Calculated mean nearest-neighbour distance, Fermi velocity, minimum optical phonon frequency and density of crystals of space group P6/mmm

Calculated values of mean nearest-neighbour distance, Fermi velocity, minimum optical phonon frequency and density are given for 6 crystals of space group P6/mmm. All calculations were carried out in the unnamed plane-wave code at the HSE06 level.

```
crystal,mean nearest-neighbour distance (Å),mean Fermi velocity (×10⁵ m/s),min. optical phonon at Γ (cm⁻¹),density (g/cm³)
Cu2Mo,2.46,3.864,60.71,9.565
TiCu2,2.48,5.255,71.74,7.322
TaCu2,2.51,6.710,99.26,12.428
Ti,2.69,2.190,120.56,4.697
NbAu2,2.70,7.538,55.59,15.793
BaGa2,2.92,4.006,77.96,5.233
```

In general, a higher minimum optical phonon frequency goes with a lower density in this table, although the relation does not hold for every pair. One deviation is found for TaCu2 and TiCu2. The minimum optical phonon frequency is 99.26 cm⁻¹ for TaCu2 and 71.74 cm⁻¹ for TiCu2, while the density is 12.428 g/cm³ and 7.322 g/cm³, so the density of TaCu2 is higher despite its higher minimum optical phonon frequency. The highest minimum optical phonon frequency in the table is found for Ti (120.56 cm⁻¹), the lowest for NbAu2 (55.59 cm⁻¹).